# Calculated maximum gap near the Fermi level and maximum atomic spin moment for point defects in crystals that contain sulfur

We calculated the maximum gap near the Fermi level and maximum atomic spin moment of 7 point defects in crystals that contain sulfur with r2SCAN, using the unnamed plane-wave code. The results are collected in the table. All calculations started from structures that had been relaxed with r2SCAN+rVV10.

```
crystal    crystal structure                      defect  max. gap near the Fermi level (eV)  max. spin moment of an atom (μB)
SiS2                    Ibam  Fe-doped, cell of 48 atoms                                1.25                             3.164
Ge3SnSe3S                 Pm  Ga-doped, cell of 32 atoms                                0.38                             0.187
Sb2S3                   Pnma  Pd-doped, cell of 40 atoms                                0.66                             0.342
PdGeS3                  C2/m  Bi-doped, cell of 30 atoms                                0.47                             0.256
ZrS2               CdI2 type   W-doped, cell of 27 atoms                                0.37                             1.109
SnS2                  P6_3mc  Zn-doped, cell of 24 atoms                                0.86                             0.251
HfS2               CdI2 type  Ir-doped, cell of 27 atoms                                1.34                             0.342
```

In this table, the maximum gap near the Fermi level and the maximum atomic spin moment showed no clear relation to each other. At the top of the range for maximum gap near the Fermi level was Ir-doped HfS2 with 1.34 eV. At the bottom was W-doped ZrS2 with 0.37 eV.